## Net spin moment per atom, degree of spin polarisation near the Fermi level and density of states near the Fermi level of crystals of two elements

For 10 crystals of two elements, we calculated the net spin moment per atom, degree of spin polarisation near the Fermi level and density of states near the Fermi level with TPSS, using VASP. The results are collected in the following table. Before these calculations, all structures were relaxed with PBE. The mean atomic mass in the table is not a calculated result. It follows directly from the formula.

| crystal | net moment per atom (μB) | degree of spin polarisation (%) | DOS within 0.2 eV of the Fermi level (states/eV per atom) | mean atomic mass (u) |
|---|---|---|---|---|
| V2S5 (Cmmm) | 0.1 | 9.58 | 0.456 | 37.5 |
| LaNi5 (P6/mmm) | 0.2 | 41.91 | 0.905 | 72.1 |
| VO2 (rutile) | 0.3 | 99.60 | 0.491 | 27.6 |
| CoRu (P2/m) | 0.5 | 11.55 | 1.446 | 80.0 |
| Mn4H5 (P-42m) | 1.4 | 33.80 | 0.356 | 25.0 |
| FeNi (CsCl type) | 1.8 | 79.29 | 1.442 | 57.3 |
| MnCo (C2/m) | 1.9 | 24.18 | 1.240 | 56.9 |
| Fe2Ni (P-3m1) | 2.0 | 69.09 | 1.128 | 56.8 |
| Fe3Co5 (Pmm2) | 2.0 | 57.78 | 0.764 | 57.8 |
| FeCo (C2/m) | 2.2 | 60.69 | 0.745 | 57.4 |

- Of all crystals here, Mn4H5 comes out with the lowest density of states near the Fermi level, 0.356 states/eV per atom. At the other end is CoRu, with 1.446 states/eV per atom.
- Crystals with a higher mean atomic mass mostly have a higher density of states near the Fermi level as well.
- LaNi5 and FeNi go against this tendency. With a mean atomic mass of 72.1 u, LaNi5 is above FeNi (57.3 u), while the density of states near the Fermi level of LaNi5, 0.905 states/eV per atom, is lower than that of FeNi, 1.442 states/eV per atom.
- Compare MnCo and Fe3Co5: with a mean atomic mass of 56.9 u and 57.8 u, they are very close, yet the density of states near the Fermi level is 1.240 states/eV per atom for one and 0.764 states/eV per atom for the other.
- Averaged over the 3 crystals that contain nickel, the density of states near the Fermi level is 1.158 states/eV per atom. For the remaining crystals the mean is 0.785 states/eV per atom.